Calculated transverse speed of sound and Poisson's ratio of crystals that contain tungsten

Below are 11 crystals that contain tungsten. Their transverse speed of sound and Poisson's ratio were computed at the PET-OMAD-S level with UPET.

| crystal | structure | transverse speed of sound (km/s) | Poisson's ratio |
|---|---|---|---|
| Ta3WMo2 | Amm2 | 2.064 | 0.3643 |
| TaWN | P3m1 | 2.330 | 0.3643 |
| TiAlWSn3 | Cc | 2.390 | 0.2992 |
| TiTaRuW | F-43m | 2.413 | 0.3400 |
| Ni4W | I4/m | 2.823 | 0.3200 |
| WS3 | ReO3 type | 2.877 | 0.3294 |
| HfTiW2O8 | Pmma | 2.890 | 0.3569 |
| Ni8WMo | P4/m | 2.935 | 0.3215 |
| TaVWC3 | P3m1 | 3.510 | 0.2911 |
| TaW3Si8 | P2/m | 4.009 | 0.1957 |
| WTeO6 | P4/mmm | 4.403 | 0.2212 |

The highest transverse speed of sound in the table belongs to WTeO6, at 4.403 km/s. The lowest belongs to Ta3WMo2, at 2.064 km/s. The Poisson's ratio and the transverse speed of sound are roughly opposed here. A higher Poisson's ratio generally comes with a lower transverse speed of sound. HfTiW2O8 and TiAlWSn3 run against this tendency. Although HfTiW2O8 has the higher Poisson's ratio (0.3569, compared with 0.2992 for TiAlWSn3), its transverse speed of sound of 2.890 km/s is higher than the 2.390 km/s of TiAlWSn3.

Calculations of this kind do not tell us whether all of these crystals can be made. Some of them exist only on paper.